Calculations with PET-OMat-S in UPET 0.3.1 supplied the outward shift of the neighbours and maximum shift of a host atom shown for the 12 point defects in crystals that contain selenium in this table.

| crystal | crystal structure | defect | mean outward shift of neighbours (Å) | max. shift of a host atom (Å) |
|---|---|---|---|---|
| GaSe | – | Ga vacancy (site 1 of 3), sheet, cell of 35 atoms | −0.356 | 0.74 |
| Zn3SeS2 | P3m1 | S vacancy (site 1 of 2), cell of 23 atoms | −0.171 | 0.60 |
| AlGaAg2Se4 | I-4 | Ag vacancy (site 2 of 2), cell of 31 atoms | −0.155 | 0.18 |
| Zn3Se2S | P6_3mc | Zn vacancy (next to 4 Se), cell of 35 atoms | −0.120 | 0.15 |
| ZnCd5Se6 | R3 | Cd vacancy (site 3 of 3), cell of 23 atoms | −0.105 | 0.35 |
| Mg2Pb2Se3S | Cm | S vacancy (next to 2 Mg and 4 Pb), cell of 31 atoms | −0.090 | 0.35 |
| Hg2SeS | P3m1 | S-on-Se antisite, cell of 36 atoms | −0.086 | 0.10 |
| Cd2SeS | P3m1 | S-on-Se antisite, cell of 36 atoms | −0.085 | 0.10 |
| Hf3TiSe8 | – | Se-on-Hf antisite, sheet, cell of 36 atoms | −0.030 | 0.06 |
| Ti3Se4 | P6_3/m | Se vacancy (6-fold site), cell of 27 atoms | 0.037 | 0.08 |
| PdSbSe | P2_13 | Sb vacancy, cell of 23 atoms | 0.048 | 0.08 |
| Zr2SeC | R-3m | Se-on-C antisite, cell of 28 atoms | 0.258 | 0.27 |

No crystal here exceeds the Se-on-C antisite in Zr2SeC in outward shift of the neighbours, and none falls below the Ga vacancy in GaSe, whose value of −0.356 Å compares with 0.258 Å for the Se-on-C antisite in Zr2SeC. Crystals with a larger outward shift of the neighbours tend to have a smaller maximum shift of a host atom, though the trend is not strict. Compare the Se-on-C antisite in Zr2SeC with the S-on-Se antisite in Hg2SeS. The former has the larger outward shift of the neighbours, 0.258 Å against −0.086 Å, but its maximum shift of a host atom is larger, 0.27 Å against 0.10 Å.